With PBEsol in VASP, the mean nearest-neighbour distance and density were calculated for 16 crystals that contain gold. The results are listed in the table. The mean atomic mass is not a result of the calculations. It follows from the formula.

```
crystal         structure  mean atomic mass (u)  mean nearest-neighbour distance (Å)  density (g/cm³)
In2AgAuS4             I-4                  82.8                                2.483              5.8
Ag2AuCl3             Cmcm                  86.5                                2.561              6.8
Y3Cu2Au             P-3m1                  98.5                                2.941              7.8
AgAu               P4/nmm                 152.4                                2.856             15.1
Sc3Au2Pt            P-3m1                 120.6                                2.863             10.9
Cr2AuBiO6            Pmm2                  60.6                                1.924              8.3
CuAuSn2                R3                 124.5                                2.635             10.1
In4AgAu3               R3                 144.8                                2.811             11.6
K6Au2Si3Ge5            Pm                  67.2                                2.785              3.8
In2Ag9Au             Cmmm                 116.5                                2.869             11.1
Zr2InCoAu            Cmmm                 110.6                                2.658             10.1
LuAu            CsCl type                 186.0                                3.004             14.7
Sr2Au2BiP            Amm2                 134.9                                2.865              8.6
K2AuWF6             Fm-3m                  57.3                                2.341              4.0
In2CuAu              P3m1                 122.5                                2.698             10.5
ScAuGe       half-Heusler                 104.9                                2.685              8.8
```

On the whole, the mean atomic mass is higher in crystals whose density is higher. The trend is not without exceptions. One exception is In2Ag9Au compared with Sr2Au2BiP: In2Ag9Au has the higher density of the two (11.1 g/cm³ against 8.6 g/cm³), yet its mean atomic mass is lower (116.5 u against 134.9 u). Heavier atoms are found in Sr2Au2BiP than in In2Ag9Au. Even so, Sr2Au2BiP is less dense. Density is the mean atomic mass divided by the volume per atom, and the volume per atom of Sr2Au2BiP is 26.0 Å³, against 17.4 Å³ for In2Ag9Au. The larger volume is the reason. The density ranges from 3.8 g/cm³ for K6Au2Si3Ge5 to 15.1 g/cm³ for AgAu.